Table of density and volume per atom for crystals of space group Pnma

For 11 crystals of space group Pnma I computed the density and volume per atom with PBEsol. The calculations were carried out in the unnamed plane-wave code, and the table summarizes the results. Unlike the other columns, the mean atomic mass is not a result of the calculations but is fixed by the formula.

| crystal | density (g/cm³) | volume per atom (Å³) | mean atomic mass (u) |
|---|---|---|---|
| VO2 | 4.41 | 10.42 | 27.6 |
| MoO3 | 4.59 | 13.01 | 36.0 |
| TiSi | 4.35 | 14.50 | 38.0 |
| NiSi | 6.11 | 11.80 | 43.4 |
| TeO3 | 6.09 | 11.96 | 43.9 |
| WO3 | 7.17 | 13.42 | 58.0 |
| NiGe | 8.32 | 13.10 | 65.7 |
| PdGe | 9.39 | 15.82 | 89.5 |
| PbCl2 | 6.01 | 25.60 | 92.7 |
| PbBr2 | 6.82 | 29.80 | 122.3 |
| PbI2 | 6.88 | 37.10 | 153.7 |

- I find the largest volume per atom for PbI2 (37.10 Å³) and the smallest volume per atom for VO2 (10.42 Å³).
- Crystals with a larger volume per atom tend to have a higher mean atomic mass as well, although the trend is not strict.
- An exception is MoO3: its volume per atom of 13.01 Å³ is larger than that of NiSi (11.80 Å³), but its mean atomic mass is lower, 36.0 u compared with 43.4 u.
- In the series PbCl2 25.60 Å³, PbBr2 29.80 Å³, PbI2 37.10 Å³, where only one element changes down a group, the volume per atom rises at every step.
- Averaged over the 3 crystals that contain lead, the volume per atom is 30.83 Å³. For the other crystals the mean is 13.00 Å³.